Summary of shear modulus, lattice parameter a, Debye temperature and minimum optical phonon frequency for crystals of space group I4/mmm that contain tin

For 8 crystals of space group I4/mmm that contain tin, the shear modulus, lattice parameter a, Debye temperature and minimum optical phonon frequency were calculated in the unnamed code with PBEsol, and the table collects the results.

```
crystal,shear modulus (GPa),a (Å),elastic Debye temperature (K),min. optical phonon at Γ (cm⁻¹)
MoSn2,96.95,3.56,390,151.5
Nb4Sn3,75.63,3.57,359,74.5
InNiSn,41.26,4.36,274,65.9
Sc2FeGe2Sn4,30.87,4.42,259,46.4
AgPdSn,33.28,3.88,231,68.1
Sn5Te4Se,28.63,4.40,223,-47.2
NiAuSn,28.88,4.03,202,64.3
AgAuSn,24.77,4.10,180,39.3
```

The shear modulus ranged from 24.77 GPa for AgAuSn to 96.95 GPa for MoSn2. A higher shear modulus tended to go with a higher Debye temperature. One exception was AgPdSn: its shear modulus was higher than that of Sc2FeGe2Sn4 (33.28 GPa against 30.87 GPa), yet its Debye temperature was lower (231 K against 259 K).

Where the table showed a negative phonon frequency, this stood for an imaginary frequency, and the structure was therefore not stable in this form.